**Table of elastic constant C33, elastic constant C12 and shear modulus: crystals of space group P4/mmm that contain silicon**

Here are the elastic constant C33, elastic constant C12 and shear modulus of 13 crystals of space group P4/mmm that contain silicon. None of these values is taken from experiment: each comes from my own PET-OMAD-S calculation in UPET.

| crystal | C33 (GPa) | C12 (GPa) | shear modulus (GPa) |
|---|---|---|---|
| ZrSiCN | 281.73 | 68.02 | 137.96 |
| V2SiC | 422.32 | 172.49 | 101.60 |
| ZnRu2Si | 285.56 | 179.59 | 95.43 |
| Nb2SiC | 424.57 | 198.21 | 89.98 |
| Ta2SiC | 468.37 | 221.57 | 89.97 |
| Nb2SiN | 393.99 | 206.91 | 82.41 |
| Hf2SiC | 396.42 | 171.65 | 82.15 |
| Y6SiPbC2 | 190.13 | 25.99 | 65.20 |
| Co2IrSi3 | 255.61 | 194.37 | 53.62 |
| SrMg4Si3 | 104.25 | 18.90 | 38.51 |
| LaMg4Si3 | 89.92 | 32.85 | 31.74 |
| Al7Si | 113.88 | 49.01 | 31.55 |
| La6MgSi | 51.91 | 35.40 | 13.42 |

The elastic constant C12 ranges from 18.90 GPa for SrMg4Si3 up to 221.57 GPa for Ta2SiC. Crystals with a higher elastic constant C12 mostly have a higher elastic constant C33 as well.

One counterexample is Co2IrSi3 compared with Hf2SiC. Its elastic constant C12 is higher (194.37 GPa versus 171.65 GPa), while its elastic constant C33 is lower (255.61 GPa versus 396.42 GPa). Of the crystals in the table, 3 contain magnesium. Their mean elastic constant C12 is 29.05 GPa, against 148.78 GPa for the remaining ones.